Calculated volume per atom and formation energy for crystals of space group I-42m

The volume per atom and formation energy given here for 11 crystals of space group I-42m were obtained by calculation, using PET-MAD-S 1.6 as implemented in UPET.

```
crystal     volume per atom (Å³)  formation energy (eV/atom)
NbCu3S4                    18.64                       −0.68
Zn2GaCuS4                  19.11                       −0.88
Zn2InCuS4                  20.40                       −0.84
Cu3AsSe4                   21.40                       −0.20
Cu2AgPSe4                  21.80                       −0.20
ZnAu2SnS4                  22.44                       −0.33
ZnAg2SnS4                  22.95                       −0.51
Au3AsSe4                   25.45                        0.10
Ag3AsSe4                   26.19                       −0.10
Cu2HgSiTe4                 28.09                       −0.16
CdAu2GeTe4                 31.62                       −0.15
```

Looking at the formation energy and the volume per atom side by side, the two tend to rise together. Cu3AsSe4 and ZnAg2SnS4 go against this tendency. The formation energy of Cu3AsSe4 (−0.20 eV/atom) is higher than that of ZnAg2SnS4 (−0.51 eV/atom), yet its volume per atom (21.40 Å³) is smaller than the volume per atom of ZnAg2SnS4 (22.95 Å³). The formation energy increases step by step along Cu3AsSe4 −0.20 eV/atom, Ag3AsSe4 −0.10 eV/atom, Au3AsSe4 0.10 eV/atom, where one element is exchanged for the one below it in the same group.